Using MACE 0.3.16 with MACE-MPA-0, we calculated the Poisson's ratio and elastic constant C44 of 15 crystals that contain indium. The results are tabulated here. Unlike the other columns, the mean atomic mass comes from the formula alone.

```
crystal             mean atomic mass (u)  Poisson's ratio  C44 (GPa)
Ti3InC (Pm-3m)                        54            0.241       84.7
ScAl2InO6 (P-3m1)                     31            0.283      125.4
Al3InO6 (R-3)                         29            0.288       88.7
Ga3In5N8 (P-4)                        56            0.300       85.0
Ti2InB (P6_3/mmc)                     55            0.307       61.5
InCo4Ge3 (R3)                         71            0.309       57.0
InCoNi2Sb (P3m1)                      83            0.310       52.7
GaIn2AsP2 (P3m1)                      73            0.311       23.8
GaIn4Sb3As2 (R3m)                    104            0.313       16.6
GaIn4As4P (I-4m2)                     86            0.317       34.4
Ta2InCuO6 (R32)                       64            0.318       34.1
In5As4P (I-4m2)                       90            0.325       31.9
InBAsN (R3m)                          54            0.349       12.2
AlInBiAs (P3m1)                      106            0.374       12.4
Sc2GaInSe6 (P-6m2)                    75            0.392       22.3
```

In general, elastic constant C44 falls as Poisson's ratio rises in this set. An exception is In5As4P, whose Poisson's ratio of 0.325 exceeds that of GaIn4Sb3As2 (0.313), yet whose elastic constant C44 (31.9 GPa) is higher than that of GaIn4Sb3As2 (16.6 GPa).

Likewise, Al3InO6 shows a higher Poisson's ratio than Ti3InC (0.288 versus 0.241), while its elastic constant C44 (88.7 GPa) is higher than that of Ti3InC (84.7 GPa). The highest Poisson's ratio in the table belongs to Sc2GaInSe6 (0.392), the lowest to Ti3InC (0.241).